Using VASP with rVV10, we calculated the band gap, density, volume per atom and formation energy of 12 crystals that contain sulfur. The table summarises these values.

| crystal | structure | band gap (eV) | density (g/cm³) | volume per atom (Å³) | formation energy (eV/atom) |
|---|---|---|---|---|---|
| H3C4S | P2_1/c | 2.4 | 1.53 | 11.244 | -0.0201 |
| PH2C8SF3 | P-1 | 1.3 | 1.99 | 12.118 | -0.3539 |
| ZnS | P6_222 | 1.2 | 4.37 | 18.529 | -0.7428 |
| NbMo3S8 | Imm2 | 0.0 | 4.69 | 18.806 | -1.0064 |
| ZnCoS2 | P-4m2 | 0.4 | 4.10 | 19.102 | -0.3687 |
| PtMoS4 | P-6m2 | 0.0 | 6.00 | 19.324 | -0.3844 |
| NbPt3Se4S4 | P2/m | 0.0 | 7.32 | 21.225 | -0.4543 |
| PdGeS3 | C2/m | 1.0 | 4.16 | 21.984 | -0.4416 |
| PtSnSe2S2 | P3m1 | 0.0 | 6.50 | 22.815 | -0.3816 |
| GeSnS2 | P4/mmm | 0.0 | 4.53 | 23.398 | -0.4612 |
| SbTeS2 | P1 | 0.2 | 4.58 | 28.434 | -0.1684 |
| GeS | zinc blende | 0.0 | 3.05 | 28.524 | -0.1126 |

There is a general tendency for the band gap to be smaller in crystals whose density is higher. Not every pair follows this. Although SbTeS2 has a higher density than GeS (4.58 g/cm³ against 3.05 g/cm³), its band gap is larger (0.2 eV against 0.0 eV).